The 16 crystals of space group P-6 in the following table were each treated with PET-OMat-S in UPET 0.3.1, and the table shows the calculated maximum zone-centre phonon frequency without LO shift, formation energy and elastic constant C11.

| crystal | max. phonon at Γ, no LO shift (cm⁻¹) | formation energy (eV/atom) | C11 (GPa) |
|---|---|---|---|
| Al3As8P3 | 389.56 | 0.0959 | 18.0 |
| NbAlC2 | 654.37 | 0.4592 | 171.6 |
| Ni6Si2Ge | 390.66 | -0.4673 | 298.0 |
| HfNbN2 | 661.21 | -1.3559 | 419.5 |
| Ru3Mo3SiGe2 | 399.85 | -0.1288 | 336.9 |
| V3In3N8 | 879.33 | -0.2289 | 122.7 |
| V3Al3N8 | 915.49 | -0.9110 | 219.1 |
| CaHgGeSe3 | 299.13 | -0.5866 | 21.8 |
| CaZnGeSe3 | 174.39 | -0.6094 | 64.6 |
| Mn6AlBSb | 580.76 | -0.0714 | 166.2 |
| Ba2MgTe3 | 278.33 | -1.1721 | 35.4 |
| Mn3Ru3AsP2 | 392.94 | -0.4262 | 284.2 |
| ZrCrN2 | 662.23 | -0.8941 | 335.4 |
| CdW6SnSe6 | 230.69 | -0.1485 | 42.5 |
| CaCdGeSe3 | 169.12 | -0.6502 | 59.9 |
| Ba2FeTe3 | 219.07 | -0.7761 | 36.4 |

The elastic constant C11 and the formation energy do not appear to be related in any clear way for these crystals. Although the elastic constant C11 of Ru3Mo3SiGe2 (336.9 GPa) is almost equal to that of ZrCrN2 (335.4 GPa), their formation energies differ clearly, at -0.1288 eV/atom and -0.8941 eV/atom. Averaged over the 4 crystals that contain aluminium, the formation energy is -0.1068 eV/atom. The remaining crystals average -0.6203 eV/atom.